We ran WC calculations in GPAW 26.7.0 for 12 crystals of space group R3m, and the table shows the resulting volume per atom, formation energy and density. Mean atomic masses are taken from the formulas and are not part of the calculated output.

\begin{tabular}{lrrrr}
\hline
crystal & volume per atom (Å³) & mean atomic mass (u) & formation energy (eV/atom) & density (g/cm³) \\
\hline
NaCNO & 14.41 & 16.3 & -0.951 & 1.873 \\
NaSiNO & 16.29 & 20.3 & -0.534 & 2.067 \\
GaBN2 & 8.83 & 27.1 & -0.475 & 5.103 \\
NaGeNO & 17.66 & 31.4 & -0.133 & 2.953 \\
ZrSiC2 & 13.15 & 35.8 & 0.014 & 4.526 \\
SrPH & 20.04 & 39.9 & -0.785 & 3.304 \\
SrAsH & 21.43 & 54.5 & -0.730 & 4.224 \\
B2SbAs & 15.70 & 54.6 & 0.226 & 5.774 \\
Zn3CdSe3S & 22.84 & 72.2 & -0.662 & 5.248 \\
AlGaSbAs & 25.98 & 73.3 & -0.204 & 4.687 \\
Zn2AsI & 26.74 & 83.1 & -0.294 & 5.163 \\
Cd2TeSe & 30.90 & 107.8 & -0.453 & 5.796 \\
\hline
\end{tabular}

If you sort by volume per atom, Cd2TeSe comes out on top with 30.90 Å³, while GaBN2 sits at the bottom with 8.83 Å³. Looking at volume per atom and mean atomic mass side by side, most crystals with a larger volume per atom also show a higher mean atomic mass.

The trend does not hold for NaSiNO and ZrSiC2. NaSiNO has a larger volume per atom than ZrSiC2 (16.29 Å³ and 13.15 Å³). Its mean atomic mass of 20.3 u is still lower than the 35.8 u of ZrSiC2. The same happens with NaCNO and GaBN2. Although NaCNO has a larger volume per atom than GaBN2 (14.41 Å³ versus 8.83 Å³), its mean atomic mass of 16.3 u is lower than that of GaBN2, which is 27.1 u. Of the crystals in the table, 4 contain nitrogen. Their mean volume per atom is 14.30 Å³, while the rest average 22.10 Å³.